The table below lists the formation energy, density and mean nearest-neighbour distance of 14 crystals of space group P3m1. I calculated all values with PBEsol in GPAW 26.7.0.

| crystal | formation energy (eV/atom) | density (g/cm³) | mean nearest-neighbour distance (Å) |
|---|---|---|---|
| Cu6TeSeS4 | -0.16 | 5.4 | 2.2495 |
| Hg6TeSeS4 | -0.19 | 7.7 | 2.5819 |
| NaAgB2H8 | -0.09 | 2.0 | 1.3704 |
| Si5Ge6C | 0.24 | 4.1 | 2.2986 |
| Ti2Ta | 0.08 | 9.1 | 2.7252 |
| Si4GeSnC4 | 0.24 | 4.4 | 1.9422 |
| PtRhRu2 | 0.03 | 15.0 | 2.6463 |
| Ge7SnPb4 | 0.25 | 6.9 | 2.6148 |
| Si3Ge4Pb | 0.15 | 5.1 | 2.4373 |
| CuAuSn2 | -0.16 | 10.1 | 2.6502 |
| PdPtPbSb | -0.36 | 12.5 | 2.7387 |
| AlIn2Bi3 | 0.07 | 6.9 | 2.8223 |
| Al2InAs2P | -0.36 | 4.1 | 2.4575 |
| NbSi7Ge4C4 | 0.20 | 4.4 | 2.0781 |

On the whole, the mean nearest-neighbour distance is larger where the density is higher, though not in every case. PtRhRu2 and AlIn2Bi3 go against this: with 15.0 g/cm³ against 6.9 g/cm³, PtRhRu2 has the higher density, while its mean nearest-neighbour distance (2.6463 Å) is smaller than that of AlIn2Bi3 (2.8223 Å). The mean nearest-neighbour distance ranges from 1.3704 Å for NaAgB2H8 to 2.8223 Å for AlIn2Bi3.